For 12 crystals that contain hafnium, the mean nearest-neighbour distance and effective hole mass were calculated with SCAN, using VASP 6.6.1, and are listed below.

| crystal | mean nearest-neighbour distance (Å) | hole mass (mₑ) |
|---|---|---|
| BaHfAs2O8 (P-3m1) | 1.8121 | 1.93 |
| HfSi2SnO8 (Cmmm) | 1.8346 | 1.52 |
| HfSiO4 (Cmmm) | 1.8395 | 1.67 |
| ZrHfTiGeO8 (I-4) | 1.8712 | 2.11 |
| HfSi4GeC6 (P3m1) | 1.9125 | 0.60 |
| HfGe2SnO8 (Cmmm) | 1.9291 | 1.53 |
| ZrHf2TiO8 (I-4) | 1.9635 | 1.63 |
| HfTiPb2O6 (Fm-3m) | 2.1424 | 0.46 |
| Sr3Hf2O7 (I4/mmm) | 2.1786 | 1.39 |
| Sr2ZrHfO6 (Fm-3m) | 2.2223 | 1.26 |
| Hf4NiPt3Ge4 (R3m) | 2.5697 | 0.42 |
| ZrHfNi2Sn2 (R3m) | 2.6103 | 0.52 |

In the table, the mean nearest-neighbour distance of ZrHfNi2Sn2 (2.6103 Å) is the largest, and that of BaHfAs2O8 (1.8121 Å) the smallest. As a tendency, the crystals with the larger effective hole masses have the smaller mean nearest-neighbour distances. Compared with HfSi2SnO8, ZrHfTiGeO8 has a larger effective hole mass (2.11 mₑ against 1.52 mₑ) but a mean nearest-neighbour distance that is larger (1.8712 Å against 1.8346 Å). This pair runs against the tendency. A further exception concerns ZrHf2TiO8 and HfSi4GeC6: ZrHf2TiO8 has the larger effective hole mass (1.63 mₑ against 0.60 mₑ), yet its mean nearest-neighbour distance is larger (1.9635 Å against 1.9125 Å).